Results for point defects in crystals that contain cobalt: density of states near the Fermi level and maximum atomic spin moment

This table covers 8 point defects in crystals that contain cobalt. For each it gives density of states near the Fermi level and maximum atomic spin moment, as calculated with LDA using SIESTA 5.4.2. The structures were not relaxed with the method used here. They were relaxed with r2SCAN first.

```
crystal     crystal structure                               defect  DOS within 0.4 eV of the Fermi level (states/eV per atom)  max. spin moment of an atom (μB)
AlFeCo2               Heusler           Ir-doped, cell of 32 atoms                                                      0.623                              2.68
CaCo2As2               I4/mmm         Co vacancy, cell of 24 atoms                                                      0.767                              0.59
BaCo2Ge2               I4/mmm                               25% Zn                                                      0.794                              0.31
MnFeCo3Ni3               P4mm                             16.7% Pd                                                      1.354                              2.72
CoPdO2                   R-3m  Co-on-Pd antisite, cell of 28 atoms                                                      0.611                              1.57
FeCo                CsCl type  Fe-on-Co antisite, cell of 32 atoms                                                      0.956                              2.76
Fe6CoNi2Pd               P4mm                             16.7% Ga                                                      0.954                              2.75
Al3CoCuIr                P4mm           Si-doped, cell of 24 atoms                                                      0.349                              0.00
```

In general, the larger the maximum atomic spin moment, the higher the density of states near the Fermi level. One exception is Ir-doped AlFeCo2 against BaCo2Ge2 with 25% Zn. Ir-doped AlFeCo2 has the larger maximum atomic spin moment (2.68 μB against 0.31 μB), but its density of states near the Fermi level is lower: 0.623 states/eV per atom against 0.794 states/eV per atom. Ir-doped AlFeCo2 and MnFeCo3Ni3 with 16.7% Pd have nearly the same maximum atomic spin moment, 2.68 μB and 2.72 μB. Their density of states near the Fermi level differs clearly, 0.623 states/eV per atom against 1.354 states/eV per atom.